# Table of formation energy and net spin moment per atom for crystals of two elements

For 8 crystals of two elements, the formation energy and net spin moment per atom given here come from HSE06 calculations run in the unnamed plane-wave code. Mean atomic masses are taken from the formulas, not from the calculations.

| crystal | structure | formation energy (eV/atom) | net moment per atom (μB) | mean atomic mass (u) |
|---|---|---|---|---|
| NiO | R-3m | −1.486 | 0.00 | 37.3 |
| MoO2 | fluorite | −1.848 | 0.67 | 42.6 |
| MoP2 | Pa-3 | 0.124 | 0.78 | 52.6 |
| Fe7Co | Fm-3m | 0.041 | 2.92 | 56.2 |
| Fe7Ni2 | P-31m | −0.048 | 2.54 | 56.5 |
| Gd2O3 | R-3c | −3.502 | 2.80 | 72.5 |
| Ti3Ag5 | Amm2 | 0.111 | 0.52 | 85.4 |
| Co3Pt | Cu3Au type | −0.255 | 1.62 | 93.0 |

The formation energy of MoP2, 0.124 eV/atom, is the highest formation energy listed, while that of Gd2O3, −3.502 eV/atom, is the lowest formation energy. Sorting by formation energy does not bring the mean atomic masses into any clear order. The mean formation energy is −2.279 eV/atom for the 3 crystals that contain oxygen and −0.005 eV/atom for all others.